For each of 10 crystals that contain copper, the workflow calculated the basal-plane Drude plasma energy, elastic constant C33 and product of resistivity and mean free path with PBEsol, using VASP. The results are collected in the following table.

\begin{tabular}{lrrr}
\hline
crystal & basal-plane Drude plasma energy (eV) & C33 (GPa) & resistivity × mean free path (×10⁻¹⁶ Ω m²) \\
\hline
Sc3AlCu2 (P4/mmm) & 4.1 & 122.5 & 13.8 \\
Ti3Cu2W (P4/mmm) & 4.4 & 172.2 & 8.7 \\
CaCu2Si2 (I4/mmm) & 5.5 & 186.9 & 12.0 \\
TiAl2Cu (P4/mmm) & 4.2 & 189.0 & 13.1 \\
AlCuAgIr (P3m1) & 6.4 & 295.4 & 9.6 \\
Al3NiCuRu (P3m1) & 5.3 & 323.6 & 9.5 \\
CuIr (P-3m1) & 6.4 & 392.5 & 6.7 \\
AlCuIr2 (P3m1) & 5.3 & 438.5 & 9.8 \\
Cu2Mo (P6/mmm) & 4.5 & 451.8 & 7.7 \\
CuIr3 (P-6m2) & 7.3 & 493.5 & 5.6 \\
\hline
\end{tabular}

In general, a larger product of resistivity and mean free path goes along with a lower elastic constant C33 in these crystals, with some exceptions. The comparison between AlCuIr2 and Ti3Cu2W departs from this pattern, since AlCuIr2 has the larger product of resistivity and mean free path, 9.8 ×10⁻¹⁶ Ω m² against 8.7 ×10⁻¹⁶ Ω m², while its elastic constant C33 is higher, 438.5 GPa against 172.2 GPa. Among all entries, CuIr3 shows the highest elastic constant C33 and Sc3AlCu2 the lowest elastic constant C33, with values of 493.5 GPa and 122.5 GPa respectively. If the crystals that contain iridium are taken separately, their 4 values of elastic constant C33 average 405.0 GPa, whereas the others average 241.0 GPa.